## Crystals of space group P3m1 that contain phosphorus: density, lattice parameter a and band gap

All values in the table are calculated. They cover the density, lattice parameter a and band gap of 7 crystals of space group P3m1 that contain phosphorus and come from rev-vdW-DF2 runs in CP2K 2026.2.

```
crystal	density (g/cm³)	a (Å)	band gap (eV)
In3SbAsP	5.162	4.42	0.000
Ag2PbPI	7.031	4.40	0.712
AlInSbP	4.375	4.25	0.000
GaIn5As3P3	4.911	4.23	0.000
Ga2InAsP2	4.582	4.04	0.000
Al5GaAs3P3	3.261	3.96	1.243
AlGa2P3	3.443	3.89	1.652
```

At the top end, In3SbAsP reaches a lattice parameter a of 4.42 Å, and at the bottom end AlGa2P3 has 3.89 Å. In most cases a crystal with a larger lattice parameter a also has a higher density.

Not every pair fits. In3SbAsP has a lattice parameter a of 4.42 Å and Ag2PbPI one of 4.40 Å, yet the density of In3SbAsP (5.162 g/cm³) is lower than that of Ag2PbPI (7.031 g/cm³). Averaged over the 4 crystals that contain gallium, the lattice parameter a is 4.03 Å. For the others it is 4.36 Å. For In3SbAsP and Ag2PbPI the lattice parameter a is almost equal (4.42 Å, 4.40 Å), whereas the density is 5.162 g/cm³ for one and 7.031 g/cm³ for the other.